**Calculated maximum zone-centre phonon frequency without LO shift, Poisson's ratio, elastic constant C12 and Young's modulus of crystals of space group P-43m**

Using SIESTA 5.4.2 with PBEsol, we computed the maximum zone-centre phonon frequency without LO shift, Poisson's ratio, elastic constant C12 and Young's modulus for a set of 6 crystals of space group P-43m, listed in the table that follows.

```
crystal   max. phonon at Γ, no LO shift (cm⁻¹)  Poisson's ratio  C12 (GPa)  Young's modulus (GPa)
Cu3AsSe4                                 230.1           0.3902      67.31                  49.40
In4Sb3P                                  277.6           0.2961      37.01                  58.04
Cu3PSe4                                  309.2           0.3833      68.03                  52.81
Cs4SnS4                                  315.9           0.3006       9.35                  18.49
Si5Ge3                                   471.9           0.2172      52.86                 137.68
Ge3C5                                    830.3           0.1744     128.01                 431.36
```

The maximum zone-centre phonon frequency without LO shift spans from 230.1 cm⁻¹ for Cu3AsSe4 up to 830.3 cm⁻¹ for Ge3C5. Crystals with a higher maximum zone-centre phonon frequency without LO shift mostly have a lower Poisson's ratio, though the trend is not strict. Not every crystal fits, though. Cu3PSe4 has a maximum zone-centre phonon frequency without LO shift of 309.2 cm⁻¹ against 277.6 cm⁻¹ for In4Sb3P, but its Poisson's ratio, at 0.3833, is higher than the 0.2961 of In4Sb3P.